A comparison of electron affinity, minimum direct gap and ionisation energy across films that contain arsenic

This table collects calculated electron affinity, minimum direct gap and ionisation energy for 16 films that contain arsenic. The calculations were carried out in GPAW with PBE+D3(BJ). Prior to the calculations reported here, each structure was relaxed with PBEsol.

| crystal | crystal structure | film | electron affinity (eV) | minimum direct gap (eV) | ionisation energy (eV) |
|---|---|---|---|---|---|
| Al4AsP3(010) | Cm | 5.9 Å | 5.164 | 0.3 | 5.5 |
| Al2GaAs2P(11-20) | P3m1 | 5.9 Å | 5.016 | 0.5 | 5.3 |
| Cd2AsCl(11-20) | R3m | 6.6 Å | 3.987 | 1.3 | 5.3 |
| MgGeAs2(010) | Pna2_1 | 8.4 Å | 4.092 | 1.3 | 5.2 |
| GaTlAsP(11-20) | R3m | 4.1 Å | 3.941 | 1.5 | 5.2 |
| GaAlAs2(11-20) | R3m | 18.0 Å | 4.218 | 1.1 | 5.1 |
| In3As2P(11-20) | P3m1 | 4.2 Å | 3.392 | 1.9 | 5.1 |
| Ga2AsP(110) | I-42d | 17.7 Å | 4.029 | 1.3 | 5.0 |
| AlGa2BAs4(11-20) | P3m1 | 9.6 Å | 4.110 | 1.0 | 5.0 |
| Al3Sb2As(11-20) | P3m1 | 10.6 Å | 4.395 | 0.8 | 4.9 |
| AlInSbAs(11-20) | R3m | 8.6 Å | 4.001 | 1.1 | 4.9 |
| AlGa2SbAs2(11-20) | P3m1 | 8.2 Å | 4.051 | 1.2 | 4.9 |
| Ga2InAs2P(100) | I-4m2 | 4.0 Å | 3.609 | 1.3 | 4.9 |
| Ga2SbAs(11-20) | R3m | 10.4 Å | 4.159 | 0.6 | 4.7 |
| AlIn4Sb3As2(010) | Cm | 8.9 Å | 3.671 | 1.1 | 4.6 |
| In2SbAs(11-20) | R3m | 8.9 Å | 3.756 | 0.8 | 4.6 |

Broadly speaking, the electron affinity falls as the minimum direct gap rises, though there are some exceptions. MgGeAs2(010) goes against this. Its minimum direct gap is larger than that of In2SbAs(11-20) (1.3 eV against 0.8 eV), yet its electron affinity is larger (4.092 eV against 3.756 eV).